Below are density of states near the Fermi level and lattice parameter a for 7 crystals of space group I4/mmm. The values come from rSCAN calculations run in GPAW 26.7.0. No calculation went into the mean atomic mass. It is taken from the formula.

| crystal | DOS within 0.2 eV of the Fermi level (states/eV per atom) | a (Å) | mean atomic mass (u) |
|---|---|---|---|
| Hf2TiC3 | 0.12 | 3.223 | 73.48 |
| ZrAl3 | 0.25 | 3.999 | 43.04 |
| ZrGa3 | 0.22 | 3.945 | 75.10 |
| MoSi2 | 0.07 | 3.207 | 50.71 |
| NiCu3 | 0.43 | 3.573 | 62.33 |
| WSi2 | 0.07 | 3.217 | 80.00 |
| Hf2TaC3 | 0.20 | 3.237 | 95.66 |

Mostly, the lattice parameter a is larger in crystals whose density of states near the Fermi level is higher. Against the trend, NiCu3 has a higher density of states near the Fermi level than ZrAl3, 0.43 states/eV per atom against 0.25 states/eV per atom, and a lattice parameter a that is smaller, 3.573 Å against 3.999 Å.